## Table of maximum atomic spin moment, mean nearest-neighbour distance and density for crystals of space group R3

We calculate the maximum atomic spin moment, mean nearest-neighbour distance and density of 10 crystals of space group R3. We use PBEsol and run the calculations in Quantum ESPRESSO. The table below shows the results.

| crystal | max. spin moment of an atom (μB) | mean nearest-neighbour distance (Å) | density (g/cm³) |
|---|---|---|---|
| ScTiAlBiO6 | 0.134 | 1.9793 | 6.246 |
| ZnCo4Ge3 | 0.561 | 2.3417 | 9.085 |
| TiAlGa2O6 | 0.636 | 1.9181 | 5.315 |
| ZnCuSn2O6 | 0.636 | 2.0380 | 6.765 |
| MnCr3Si4 | 0.996 | 2.2869 | 5.759 |
| Fe3PdPt3 | 2.974 | 2.6282 | 14.905 |
| AlFe3O6 | 3.486 | 1.8927 | 5.112 |
| GaFe3O6 | 3.498 | 1.9152 | 5.677 |
| InFe3O6 | 3.538 | 1.9383 | 6.019 |
| ScFeBiSbO6 | 3.651 | 2.0249 | 6.736 |

The table shows a trend. The density is usually higher in crystals whose mean nearest-neighbour distance is larger. An exception is MnCr3Si4 against ScTiAlBiO6. Its mean nearest-neighbour distance is larger (2.2869 Å against 1.9793 Å), yet its density is lower (5.759 g/cm³ against 6.246 g/cm³). Fe3PdPt3 has the largest mean nearest-neighbour distance in the table, at 2.6282 Å. AlFe3O6 has the smallest, at 1.8927 Å.